# Computed bulk modulus, Poisson's ratio, maximum zone-centre phonon frequency without LO shift and Young's modulus across crystals that contain indium

Below are 18 crystals that contain indium with their bulk modulus, Poisson's ratio, maximum zone-centre phonon frequency without LO shift and Young's modulus, as calculated in UPET with PET-MAD-S 1.6.

```
crystal	bulk modulus (GPa)	Poisson's ratio	max. phonon at Γ, no LO shift (cm⁻¹)	Young's modulus (GPa)
Sc7InN8 (Cmmm)	193.9	0.190	633	360.51
Sc4GaInN6 (C2/m)	202.9	0.238	635	318.98
Y2ScInN4 (C2/m)	168.1	0.242	577	259.77
Y2ScInN4 (R3m)	166.2	0.241	613	257.93
Lu4AlGaIn4N10 (Pm)	194.8	0.289	622	246.81
Al3InB2N6 (P3m1)	209.2	0.382	1188	148.41
NbInS2O2 (Cmmm)	124.6	0.316	674	137.82
InBAsP (P3m1)	82.9	0.259	687	120.64
In6AsN5 (Cm)	114.7	0.330	578	116.85
Al5InP6 (Pmm2)	76.9	0.261	459	110.33
In5As2P3 (Cm)	60.9	0.304	324	71.73
In5As2P3 (R3m)	61.1	0.305	329	71.36
Al2InBi2As (Cm)	47.7	0.269	330	66.11
In4Sb2AsP (P3m1)	50.5	0.296	302	61.78
AlGa2In3Sb6 (Cm)	45.2	0.275	305	61.02
InCuSeS (P-4)	63.1	0.343	306	59.49
InCuAuSn (P3m1)	80.4	0.394	200	51.12
BaSrIn6 (Fm-3m)	32.4	0.243	137	49.99
```

Al3InB2N6 comes out with the highest maximum zone-centre phonon frequency without LO shift, at 1188 cm⁻¹, while BaSrIn6 has the lowest maximum zone-centre phonon frequency without LO shift, at 137 cm⁻¹. On the whole, the maximum zone-centre phonon frequency without LO shift and the Young's modulus go up together: a higher maximum zone-centre phonon frequency without LO shift tends to come with a higher Young's modulus. InBAsP and Y2ScInN4 (C2/m) go the other way. Although the maximum zone-centre phonon frequency without LO shift of InBAsP (687 cm⁻¹) is higher than that of Y2ScInN4 (C2/m) (577 cm⁻¹), the Young's modulus of InBAsP (120.64 GPa) is lower than that of Y2ScInN4 (C2/m) (259.77 GPa).